## The maximum atomic spin moments of crystals of space group Pmmm

For this report I calculated the maximum atomic spin moments of 12 crystals of space group Pmmm, using WC in SIESTA, and the results are gathered in the table below. Before these calculations, the structures were relaxed using a different method, PBEsol. The mean atomic mass is fixed by the formula, so it is not one of the calculated results.

```
crystal,mean atomic mass (u),max. spin moment of an atom (μB)
FeCoPt2,126,3.0
Fe2Ni3Pt3,109,3.1
FeCoNiPt,92,2.9
MnFeNi3Pd3,76,3.8
Mn3Ni7PdPt,73,3.3
MnFeNiPd,69,3.3
Fe2Co3Ni3,58,2.7
FeCoNi2,58,2.6
MnCoNi2,58,2.8
MnFeCoNi,57,2.5
BaSrZrRuO6,51,1.0
MnAl4Co2Ni,42,1.3
```

Looking at the maximum atomic spin moment, the two ends of the range are MnFeNi3Pd3 at 3.8 μB and BaSrZrRuO6 at 1.0 μB. On the whole, crystals with a larger maximum atomic spin moment also have a higher mean atomic mass, although the pattern is not perfect.

MnFeNi3Pd3 and FeCoPt2 are a case where the tendency fails, since MnFeNi3Pd3 has the larger maximum atomic spin moment (3.8 μB compared with 3.0 μB) but a mean atomic mass that is lower (76 u compared with 126 u). A further exception is found with MnFeNiPd and FeCoNiPt. Here MnFeNiPd has the larger maximum atomic spin moment (3.3 μB against 2.9 μB), yet its mean atomic mass is lower than that of FeCoNiPt (69 u against 92 u). Taking the 3 crystals that contain palladium on their own gives a mean maximum atomic spin moment of 3.5 μB, while the rest of the table averages 2.4 μB.